For 20 silicon vacancies, the outward shift of the neighbours, maximum shift of a host atom and defect formation energy were calculated with LDA using CP2K, and the results are given below.

| crystal | crystal structure | defect | mean outward shift of neighbours (Å) | max. shift of a host atom (Å) | defect formation energy (eV) |
|---|---|---|---|---|---|
| Si2GeC | P6_3mc | Si vacancy (3-fold site), cell of 31 atoms | 0.07 | 1.9 | -0.42 |
| CoNi3Si8 | Pm-3m | Si vacancy, cell of 23 atoms | 0.04 | 0.1 | 1.77 |
| ZrTi3Si8 | C222 | Si vacancy (site 1 of 3), cell of 23 atoms | -0.02 | 0.1 | 2.83 |
| Si3Ge4Sn | P3m1 | Si vacancy (site 1 of 3), cell of 31 atoms | -0.08 | 0.5 | 2.91 |
| Si7Ge | R3m | Si vacancy (site 1 of 7), cell of 31 atoms | -0.15 | 0.3 | 2.59 |
| Si3Ge | Pmn2_1 | Si vacancy (next to 1 Ge and 3 Si), cell of 31 atoms | -0.16 | 0.2 | 3.61 |
| Si2Ge | P3m1 | Si vacancy (site 6 of 8), cell of 35 atoms | -0.23 | 0.4 | 3.35 |
| Si4Ge5Sn | R3m | Si vacancy (site 1 of 4), cell of 29 atoms | -0.26 | 0.4 | 2.70 |
| Si7Ge3 | C2 | Si vacancy (site 3 of 4), cell of 39 atoms | -0.29 | 0.4 | 3.40 |
| Si6Ge7Sn | R3 | Si vacancy (site 1 of 2), cell of 27 atoms | -0.30 | 0.5 | 2.76 |
| TiSi2O6 | C222 | Si vacancy, cell of 35 atoms | -0.31 | 1.2 | 13.19 |
| Si7Sn | P-43m | Si vacancy (next to 3 Si and 1 Sn), cell of 31 atoms | -0.36 | 1.2 | 2.52 |
| Si14GeSn | Cm | Si vacancy (site 5 of 10), cell of 31 atoms | -0.36 | 1.1 | 2.13 |
| SiGe7 | R3 | Si vacancy, cell of 31 atoms | -0.37 | 1.1 | 0.98 |
| Si3Sn | P-4m2 | Si vacancy (next to 2 Si and 2 Sn), cell of 31 atoms | -0.46 | 1.9 | 1.88 |
| SiGeSn | P3m1 | Si vacancy (next to 3 Si and 1 Sn), cell of 23 atoms | -0.47 | 2.0 | 1.62 |
| SiGe | R3m | Si vacancy (next to 1 Ge and 3 Si), +2.4% biaxial strain in the (0001) plane, cell of 31 atoms | -0.54 | 2.1 | 3.05 |
| Si2Ge3Sn | P3m1 | Si vacancy (site 2 of 4), cell of 47 atoms | -0.55 | 2.0 | 2.47 |
| Si11Ge3 | R3m | Si vacancy (site 9 of 11), cell of 41 atoms | -0.56 | 1.9 | 2.78 |
| Si5Ge3 | P3m1 | Si vacancy (site 5 of 5), cell of 31 atoms | -0.57 | 2.0 | 2.56 |

A tendency is seen for the maximum shift of a host atom to be smaller where the outward shift of the neighbours is larger. Against this tendency, the maximum shift of a host atom of the Si vacancy in Si2GeC (1.9 Å) is larger than that of the Si vacancy in Si7Ge3 (0.4 Å), even though the outward shift of the neighbours of the Si vacancy in Si2GeC (0.07 Å) is larger than that of the Si vacancy in Si7Ge3 (-0.29 Å). Of all entries, the Si vacancy in Si2GeC has the largest outward shift of the neighbours, at 0.07 Å, and the Si vacancy in Si5Ge3 the smallest, at -0.57 Å.

The defect energies are calculated for neutral defects, with atoms exchanged with the pure elements.